For 9 crystals that contain aluminium, the minimum optical phonon frequency, formation energy and maximum zone-centre phonon frequency without LO shift given below were calculated with SG4 in VASP.

```
crystal      structure  min. optical phonon at Γ (cm⁻¹)  formation energy (eV/atom)  max. phonon at Γ, no LO shift (cm⁻¹)
Al4GaAs3N2       I-4m2                               59                     -0.3377                                   513
AlP           P6_3/mmc                             -229                     -0.2669                                   460
Al4GaAs3P2       I-4m2                               70                     -0.3789                                   429
AlAuSeS     I2_12_12_1                              -42                     -0.4472                                   414
Al2SbAs            R3m                               53                     -0.1568                                   359
AlCuTe2         Pmn2_1                               40                     -0.1823                                   347
AlAgTe2          P-4m2                               36                     -0.2142                                   340
AlGa              Cmcm                              -65                      0.1166                                   282
AlSb              Cmcm                               60                      0.0062                                   249
```

AlGa has the highest formation energy in the table, at 0.1166 eV/atom, and AlAuSeS the lowest, at -0.4472 eV/atom. Crystals with a higher maximum zone-centre phonon frequency without LO shift tend to have a lower formation energy. The trend does not hold for Al4GaAs3N2 relative to AlAuSeS. The maximum zone-centre phonon frequency without LO shift is higher for Al4GaAs3N2 (513 cm⁻¹) than for AlAuSeS (414 cm⁻¹), while the formation energy is higher for Al4GaAs3N2 (-0.3377 eV/atom) than for AlAuSeS (-0.4472 eV/atom). A negative number among the tabulated phonon frequencies stands for an imaginary mode. Such a mode signals that this form of the structure is not stable.